## Crystals that contain oxygen compared by volume per atom, band gap and density

For 12 crystals that contain oxygen, the volume per atom, band gap and density were calculated with PBE in VASP. The results are listed in the table below. No calculation is involved in the mean atomic mass, which follows from the composition given by the formula. Such calculations leave open whether all these crystals can be made. Several of them exist only on paper.

```
crystal,structure,mean atomic mass (u),volume per atom (Å³),band gap (eV),density (g/cm³)
BaCO3,Pnma,39.47,17.4,4.31,3.760
Be3CoO4,Amm2,18.75,8.5,0.18,3.651
NbCuO3,C2/m,40.89,15.7,1.06,4.322
NaCu4S3O,P3m1,43.26,16.1,0.00,4.449
Bi4PClO4,C2/m,96.63,19.5,0.46,8.227
NaAlSi2O6,C2/c,20.21,10.4,5.24,3.216
SrMgPt6O8,Pm-3,88.15,12.5,0.00,11.737
CuO2,rutile,31.85,9.8,0.00,5.371
YTaO4,Pbcn,55.64,13.0,3.34,7.085
MgCdMo2O8,P2,38.05,12.1,2.39,5.210
Ba2ScBiO6,P4/mmm,62.46,15.5,0.00,6.698
LiScCu2O4,P4/mmm,30.37,10.5,0.00,4.789
```

In most of the table, where the density is higher, the mean atomic mass is higher as well. The tendency does not hold for CuO2 and NbCuO3. The density of CuO2, 5.371 g/cm³, is higher than that of NbCuO3, 4.322 g/cm³, but its mean atomic mass, 31.85 u, is lower than the 40.89 u of NbCuO3. The atoms of NbCuO3 are heavier, yet NbCuO3 is less dense than CuO2. The reason is the volume per atom: 15.7 Å³ for NbCuO3 against 9.8 Å³ for CuO2. Density is mean atomic mass divided by volume per atom, so the extra volume more than offsets the extra mass. Another exception is LiScCu2O4. Its density of 4.789 g/cm³ is higher than the 3.760 g/cm³ of BaCO3, yet its mean atomic mass, 30.37 u, is lower than that of BaCO3 (39.47 u). Density is mean atomic mass divided by volume per atom. For BaCO3 the mean atomic mass is larger than for LiScCu2O4, but the volume per atom is larger still: 17.4 Å³ against 10.5 Å³. Therefore BaCO3 is less dense. No crystal in the table exceeds the density of SrMgPt6O8, which is 11.737 g/cm³, and none falls below that of NaAlSi2O6, which is 3.216 g/cm³.